**Crystals that contain platinum: elastic constant C11, elastic constant C44, elastic constant C12 and Fermi velocity**

For 9 crystals that contain platinum, the table gives elastic constant C11, elastic constant C44, elastic constant C12 and Fermi velocity as calculated with PBE in CP2K.

| crystal | C11 (GPa) | C44 (GPa) | C12 (GPa) | mean Fermi velocity (×10⁵ m/s) |
|---|---|---|---|---|
| NiPtRu2 (P4mm) | 505.6 | 157.15 | 105.81 | 3.659 |
| AlPt3 (Cu3Au type) | 333.5 | 120.14 | 178.76 | 3.704 |
| PtSe (rock salt) | 261.7 | 12.64 | 65.65 | 10.677 |
| CdPt3 (Cu3Au type) | 238.6 | 75.32 | 166.85 | 4.124 |
| NbPtSi (half-Heusler) | 204.6 | 35.03 | 163.74 | 2.197 |
| CdPtS2 (P4/mmm) | 157.6 | 20.41 | 106.59 | 8.720 |
| LiPt (CsCl type) | 149.6 | 71.00 | 90.91 | 10.218 |
| PdPtSe2 (P-3m1) | 131.3 | 5.63 | 114.19 | 4.297 |
| Zn2Pt (antifluorite) | 117.8 | 29.96 | 97.21 | 10.342 |

A tendency is clear: where the Fermi velocity is higher, the elastic constant C12 is mostly lower. Against the trend, the elastic constant C12 of AlPt3 (178.76 GPa) is higher than that of NbPtSi (163.74 GPa), even though the Fermi velocity of AlPt3 is higher, 3.704 ×10⁵ m/s against 2.197 ×10⁵ m/s. For NiPtRu2 and AlPt3, similar values of Fermi velocity, 3.659 ×10⁵ m/s and 3.704 ×10⁵ m/s, come with distinct values of elastic constant C12, 105.81 GPa and 178.76 GPa.